## Crystals of space group Pmm2 that contain ruthenium: densities of states near the Fermi level

For 12 crystals of space group Pmm2 that contain ruthenium, the densities of states near the Fermi level listed here come from calculations with r2SCAN, carried out in VASP. The crystal structures used here had previously been brought to equilibrium with PBEsol. Unlike the other columns, the mean atomic mass needs no calculation of this kind, since it comes straight from the formula.

| crystal | mean atomic mass (u) | DOS within 0.2 eV of the Fermi level (states/eV per atom) |
|---|---|---|
| IrRu3 | 124 | 0.764 |
| NiIrRu2 | 113 | 1.151 |
| CoNiPtRu | 103 | 1.040 |
| CoRhRu2 | 91 | 1.068 |
| TiAlRu6 | 85 | 0.898 |
| CoCuRu2 | 81 | 0.965 |
| Al5Ag2IrRu | 72 | 0.529 |
| Al4NiIrRu2 | 70 | 0.195 |
| Co6RhRu | 70 | 0.944 |
| Al5Cu2IrRu | 62 | 0.479 |
| NbRuN2 | 55 | 0.472 |
| Cr2RuMoN4 | 45 | 0.589 |

The highest density of states near the Fermi level in the table belongs to NiIrRu2, at 1.151 states/eV per atom, while Al4NiIrRu2 sits at the other end with 0.195 states/eV per atom. Broadly speaking, a higher density of states near the Fermi level goes hand in hand with a higher mean atomic mass in this table. The comparison between Cr2RuMoN4 and Al4NiIrRu2 breaks the pattern. The density of states near the Fermi level is 0.589 states/eV per atom for Cr2RuMoN4 and 0.195 states/eV per atom for Al4NiIrRu2, but the mean atomic mass of Cr2RuMoN4, 45 u, is lower than the 70 u found for Al4NiIrRu2. A mean density of states near the Fermi level of 1.004 states/eV per atom for the 4 crystals that contain cobalt stands against 0.635 states/eV per atom for all the others.